**Computed longitudinal speed of sound, mean nearest-neighbour distance and Poisson's ratio for a set of crystals of two elements**

Listed below are 7 crystals of two elements together with their longitudinal speed of sound, mean nearest-neighbour distance and Poisson's ratio, as calculated with PET-MAD-S 1.6+D3(BJ) in UPET.

| crystal | structure | longitudinal speed of sound (km/s) | mean nearest-neighbour distance (Å) | Poisson's ratio |
|---|---|---|---|---|
| Mg2Si | antifluorite | 8.0 | 2.724 | 0.1778 |
| GaN | wurtzite | 7.4 | 1.940 | 0.2603 |
| Mg2Ge | antifluorite | 6.2 | 2.739 | 0.1738 |
| Mg2Sn | antifluorite | 5.0 | 2.904 | 0.2033 |
| GaSb | zinc blende | 4.0 | 2.643 | 0.2627 |
| ZnTe | R3m | 3.8 | 2.627 | 0.2906 |
| HgS | zinc blende | 3.1 | 2.556 | 0.4128 |

As a rule, crystals with a higher Poisson's ratio tend to have a lower longitudinal speed of sound, though the tendency is not strict. One exception is Mg2Si: its Poisson's ratio of 0.1778 is higher than that of Mg2Ge (0.1738), but its longitudinal speed of sound, 8.0 km/s, is higher than the 6.2 km/s of Mg2Ge. Compare GaN and GaSb: the Poisson's ratio is 0.2603 and 0.2627, nearly identical, whereas the longitudinal speed of sound is 7.4 km/s and 4.0 km/s. The Poisson's ratio is highest for HgS (0.4128) and lowest for Mg2Ge (0.1738). A useful split is between the 3 crystals that contain magnesium and the others. The mean Poisson's ratio is 0.1850 for the former and 0.3066 for the latter.